# A table of Fermi velocity, density and volume per atom for elemental crystals

For this exercise we take 14 elemental crystals and tabulate their Fermi velocity, density and volume per atom, values that were calculated with revPBE using Quantum ESPRESSO.

| crystal | structure | mean Fermi velocity (×10⁵ m/s) | density (g/cm³) | volume per atom (Å³) |
|---|---|---|---|---|
| Ti | bcc | 2.9 | 4.51 | 17.617 |
| Fe | fcc | 3.2 | 8.52 | 10.889 |
| Ti | fcc | 3.3 | 4.47 | 17.778 |
| Co | fcc | 3.7 | 8.81 | 11.112 |
| Pt | fcc | 4.0 | 20.56 | 15.757 |
| Ta | fcc | 5.5 | 15.81 | 19.005 |
| Rh | fcc | 5.7 | 11.98 | 14.259 |
| Ta | bcc | 5.8 | 16.25 | 18.491 |
| Ir | fcc | 7.6 | 21.84 | 14.617 |
| Au | bcc | 13.7 | 17.86 | 18.311 |
| Sb | bcc | 13.8 | 7.34 | 27.554 |
| Sb | Pm-3m | 15.4 | 6.60 | 30.648 |
| As | Pm-3m | 16.1 | 5.95 | 20.912 |
| Bi | Pm-3m | 16.2 | 9.70 | 35.763 |

If we order the crystals by Fermi velocity, the volume per atom mostly increases along the list, so a higher Fermi velocity tends to come with a larger volume per atom. A case that runs against it is Rh, whose Fermi velocity of 5.7 ×10⁵ m/s exceeds the 3.3 ×10⁵ m/s of Ti (fcc), while its volume per atom of 14.259 Å³ is smaller than the value for Ti (fcc), 17.778 Å³. Of all the crystals in the table, Bi has the highest Fermi velocity, 16.2 ×10⁵ m/s, and Ti (bcc) the lowest, 2.9 ×10⁵ m/s. We should expect the volumes from revPBE to be slightly too large and the densities correspondingly slightly too low.